Calculations with PBEsol, run in GPAW, provide the volume per atom and minimum direct gap of the 7 crystals that contain tungsten listed below.

| crystal | structure | volume per atom (Å³) | minimum direct gap (eV) |
|---|---|---|---|
| Ca3WO6 | R-3 | 13.7 | 3.38 |
| Ba2CaWO6 | I4/m | 14.7 | 2.93 |
| ZnCdW2O8 | P2 | 11.7 | 2.94 |
| Sr2CaWO6 | Fm-3m | 14.0 | 2.86 |
| Ba2CaWS6 | I4/m | 24.3 | 0.47 |
| Ba2CaWO6 | Fm-3m | 14.7 | 2.86 |
| LaAgW2O8 | C2/m | 13.6 | 2.88 |

As a rule, those crystals whose minimum direct gap is larger have a volume per atom that is smaller. Not every crystal fits. Ba2CaWO6 (I4/m) has a larger minimum direct gap than Sr2CaWO6 (2.93 eV against 2.86 eV), but a larger volume per atom (14.7 Å³ against 14.0 Å³).